## Worked example: maximum zone-centre phonon frequency without LO shift and effective hole mass of crystals of four elements

Below you will find 9 crystals of four elements, together with their maximum zone-centre phonon frequency without LO shift and effective hole mass. These numbers were calculated using GPAW and PBEsol.

| crystal | structure | max. phonon at Γ, no LO shift (cm⁻¹) | hole mass (mₑ) |
|---|---|---|---|
| CdSiCS | P3m1 | 648.3 | 0.44 |
| SrLi3GaTe4 | P-43m | 373.4 | 0.83 |
| BaTiSO2 | P4/mmm | 374.0 | 0.58 |
| HgPbSeS | R3m | 200.1 | 0.53 |
| ZnSnSeS | P3m1 | 327.8 | 0.29 |
| Zn2CdTe2Se | I-4m2 | 195.3 | 0.16 |
| Ca2TaBiO6 | Fm-3m | 855.2 | 0.34 |
| TaPbNO2 | P4/mmm | 576.3 | 0.30 |
| Al3In2AsP4 | Imm2 | 436.9 | 0.39 |

Of the crystals in the table, SrLi3GaTe4 has the largest effective hole mass, at 0.83 mₑ, and Zn2CdTe2Se has the smallest, at 0.16 mₑ. There is no clear link between the effective hole mass and the maximum zone-centre phonon frequency without LO shift among these crystals.